# Crystals with the zinc-blende structure: maximum zone-centre phonon frequency without LO shift, lattice parameter a, entropy at 298 K and lattice thermal conductivity at 300 K

The data cover 8 crystals with the zinc-blende structure. For each one the table gives the maximum zone-centre phonon frequency without LO shift, lattice parameter a, entropy at 298 K and lattice thermal conductivity at 300 K. We calculated them with r2SCAN, using VASP.

| crystal | max. phonon at Γ, no LO shift (cm⁻¹) | a (Å) | entropy at 298 K (J/(K·mol of atoms)) | lattice thermal conductivity at 300 K (W/(m K)) |
|---|---|---|---|---|
| HgTe | 101 | 6.5771 | 54.4 | 1.3 |
| InAs | 210 | 6.1098 | 38.4 | 27.1 |
| MgTe | 238 | 6.4605 | 37.6 | 18.8 |
| GaAs | 265 | 5.6677 | 32.1 | 43.6 |
| MgSe | 274 | 5.9390 | 31.9 | 27.4 |
| InP | 296 | 5.9049 | 31.7 | 78.1 |
| SiGe | 413 | 5.5536 | 24.6 | 135.6 |
| GaN | 548 | 4.5068 | 16.0 | 216.1 |

The highest entropy at 298 K belongs to HgTe (54.4 J/(K·mol of atoms)). The lowest entropy at 298 K belongs to GaN (16.0 J/(K·mol of atoms)). In this table, the order by maximum zone-centre phonon frequency without LO shift is the order by entropy at 298 K turned around, without exception.